Each of the 10 crystals that contain hafnium in this table has its transverse speed of sound, elastic constant C44, longitudinal speed of sound and Young's modulus given, calculated with PBE in the unnamed plane-wave code. Calculations of this kind do not show whether all of these crystals can be made, and some of them exist only on paper.

| crystal | transverse speed of sound (km/s) | C44 (GPa) | longitudinal speed of sound (km/s) | Young's modulus (GPa) |
|---|---|---|---|---|
| HfTa3C4 (Pm-3m) | 4.0 | 188 | 6.573 | 537.35 |
| HfTi4N5 (R-3m) | 4.9 | 197 | 8.323 | 436.26 |
| HfMoCN (P-3m1) | 3.6 | 145 | 6.455 | 356.62 |
| HfAl2PbO6 (P4/mmm) | 3.7 | 130 | 6.394 | 293.19 |
| BaHfAl2O6 (P4/mmm) | 4.0 | 135 | 6.883 | 291.91 |
| SrHfO3 (P4/mbm) | 3.6 | 92 | 6.123 | 238.98 |
| ZrHfSiGeO8 (I-4) | 3.7 | 69 | 7.091 | 235.56 |
| KHf2AlO6 (Fm-3m) | 3.4 | 47 | 6.256 | 179.57 |
| Hf2GeN4 (I-42d) | 2.8 | 95 | 5.200 | 179.17 |
| HfSe2 (I-42d) | 1.0 | 6 | 1.649 | 12.86 |

The Young's modulus ranges from 12.86 GPa for HfSe2 up to 537.35 GPa for HfTa3C4. Crystals with a higher Young's modulus mostly have a higher elastic constant C44 too. Compare ZrHfSiGeO8 and Hf2GeN4. The Young's modulus of ZrHfSiGeO8 is higher, 235.56 GPa against 179.17 GPa, but its elastic constant C44 is lower: 69 GPa against 95 GPa.